# Distance to the site's neighbours and density of states near the Fermi level of point defects in crystals that contain hafnium

For 8 point defects in crystals that contain hafnium, the distance to the site's neighbours and density of states near the Fermi level given here were computed with PBE, using SIESTA.

```
crystal	crystal structure	defect	mean distance to neighbours (Å)	DOS within 0.4 eV of the Fermi level (states/eV per atom)
Hf4N3	I4/mmm	6.67% P	2.442	0.45
Zr2Hf2TiN5	R-3m	20% B	2.344	0.41
BaHfGe2Cl	Cc	25% Sn	2.900	0.41
Sr2HfRuO6	I4/m	16.7% N	2.009	0.38
HfTi2CN2	P3m1	25% Nb, +1% biaxial strain in the (0001) plane	2.230	0.35
ZrHfGe2S8	P422	12.5% N	1.911	0.27
ZrHf2C3	P2/m	16.7% B	2.388	0.23
HfSnS4	–	4.17% Cl, sheet	2.805	0.08
```

The density of states near the Fermi level ranges from 0.08 states/eV per atom for HfSnS4 with 4.17% Cl to 0.45 states/eV per atom for Hf4N3 with 6.67% P. Across these crystals, knowing the distance to the site's neighbours says little about the density of states near the Fermi level.